## Ionisation energy, minimum direct gap and electron affinity computed for a set of sheets that contain sulfur

The table below lists the ionisation energy, minimum direct gap and electron affinity of 6 sheets that contain sulfur, all calculated with vdW-DF in SIESTA. Keep in mind that the geometries were taken from a PBE+D3(BJ) relaxation done beforehand.

\begin{tabular}{lrrrr}
\hline
crystal & form & ionisation energy (eV) & minimum direct gap (eV) & electron affinity (eV) \\
\hline
ZrHfS4 & single layer & 6.39 & 1.16 & 5.239 \\
Pd3P2S8 & 2 layers & 6.18 & 1.74 & 4.590 \\
Mo2Se3S & 2 layers & 5.54 & 1.42 & 4.322 \\
LaBiS2O & single layer & 5.18 & 0.95 & 4.226 \\
WMoSe2S2 & single layer & 5.74 & 1.70 & 4.041 \\
W2Se3S & single layer & 5.53 & 1.73 & 3.791 \\
\hline
\end{tabular}

No crystal in the table has an ionisation energy above that of ZrHfS4 (6.39 eV) or below that of LaBiS2O (5.18 eV). There is a rough trend in the table: a larger electron affinity mostly comes with a higher ionisation energy. Take Mo2Se3S (electron affinity 4.322 eV, ionisation energy 5.54 eV) and WMoSe2S2 (electron affinity 4.041 eV, ionisation energy 5.74 eV). The first has the larger electron affinity, but its ionisation energy is lower, which goes against the trend.